Calculations with r2SCAN in the unnamed code yield the work function, density of states near the Fermi level and surface energy of 19 films with (110) faces, which the table collects.

| crystal | crystal structure | film | work function (eV) | DOS within 0.2 eV of the Fermi level (states/eV per atom) | surface energy (J/m²) |
|---|---|---|---|---|---|
| CoSi2(110) | fluorite | 7.5 Å | 5.043 | 0.585 | 1.944 |
| Mn2Al(110) | I4/mmm | 9.7 Å | 4.878 | 0.821 | 2.491 |
| Al2CoNi(110) | P4/mmm | 5.9 Å | 4.866 | 0.585 | 2.060 |
| Ta5RuW4(110) | P4/mmm | 6.8 Å | 4.840 | 0.966 | 3.176 |
| CoGe(110) | C2/m | 10.6 Å | 4.835 | 0.678 | 1.698 |
| Al2CuIr(110) | Cmme | 10.8 Å | 4.795 | 0.289 | 1.759 |
| TaAl5Rh4(110) | P4/mmm | 6.2 Å | 4.648 | 0.613 | 2.139 |
| TiAlRu2(110) | P4/mmm | 10.7 Å | 4.646 | 0.607 | 2.593 |
| VRu(110) | CsCl type | 12.6 Å | 4.643 | 1.274 | 2.457 |
| FeNi(110) | P4/mmm | 5.2 Å | 4.634 | 0.856 | 2.566 |
| WMoN(110) | Imma | 6.0 Å | 4.260 | 0.818 | 2.877 |
| Ag8Au(110) | I4/mmm | 18.2 Å | 4.242 | 0.248 | 1.036 |
| MgNi2Sn(110) | Heusler | 10.8 Å | 4.208 | 0.530 | 1.115 |
| TiNbSi4(110) | F222 | 6.2 Å | 4.190 | 0.548 | 2.493 |
| ZrRu(110) | CsCl type | 18.3 Å | 4.190 | 0.482 | 2.262 |
| YBi(110) | rock salt | 13.2 Å | 3.830 | 0.189 | 1.020 |
| Sc5As4Se(110) | I4/m | 12.1 Å | 3.782 | 0.221 | 1.213 |
| LiGaAu(110) | half-Heusler | 19.1 Å | 3.494 | 0.391 | 0.668 |
| TiH2(110) | fluorite | 14.1 Å | 3.096 | 0.508 | 1.729 |

The highest density of states near the Fermi level in the table belongs to VRu(110), the lowest density of states near the Fermi level to YBi(110). On the whole, a higher density of states near the Fermi level goes with a higher surface energy.

The tendency does not hold for CoGe(110) and ZrRu(110). Although CoGe(110) has a higher density of states near the Fermi level (0.678 states/eV per atom, compared with 0.482 states/eV per atom), its surface energy is lower: 1.698 J/m² against 2.262 J/m². The comparison of TaAl5Rh4(110) with TiNbSi4(110) gives one more exception. The density of states near the Fermi level is higher for TaAl5Rh4(110) (0.613 states/eV per atom) than for TiNbSi4(110) (0.548 states/eV per atom), whereas TaAl5Rh4(110)'s surface energy of 2.139 J/m² is lower than the 2.493 J/m² found for TiNbSi4(110). Taking the 4 crystals that contain ruthenium as a group, their mean density of states near the Fermi level is 0.832 states/eV per atom, against 0.525 states/eV per atom for all others.